## Films with (110) faces: calculated minimum direct gap and electron affinity

The table below lists the minimum direct gap and electron affinity of 8 films with (110) faces, which I calculated with PBE+D4 in CP2K. Structural relaxation was done separately, with PBE, before the calculations reported here.

\begin{tabular}{lrrrr}
\hline
crystal & crystal structure & film & minimum direct gap (eV) & electron affinity (eV) \\
\hline
CuInS2(110) & I-42d & 7.9 Å & 0.68 & 4.4 \\
InN(110) & zinc blende & 7.1 Å & 0.69 & 4.7 \\
InCuSe2(110) & I-42d & 4.2 Å & 1.19 & 4.0 \\
ZnO(110) & zinc blende & 8.2 Å & 1.25 & 4.7 \\
AlAs(110) & zinc blende & 22.3 Å & 1.59 & 4.4 \\
BaO(110) & rock salt & 11.9 Å & 1.80 & 1.1 \\
NaC(110) & I4\_1/acd & 7.2 Å & 3.35 & 1.6 \\
BaSrCl2F2(110) & Imma & 6.5 Å & 5.04 & 1.5 \\
\hline
\end{tabular}

Sorting the table by minimum direct gap puts most crystals in roughly the reverse order by electron affinity, so a larger minimum direct gap usually means a smaller electron affinity. Not every crystal fits. Compared with CuInS2(110), ZnO(110) has a larger minimum direct gap (1.25 eV versus 0.68 eV) but a larger electron affinity (4.7 eV versus 4.4 eV). Averaged over the 3 crystals that contain indium, the electron affinity is 4.4 eV, against 2.7 eV for the rest.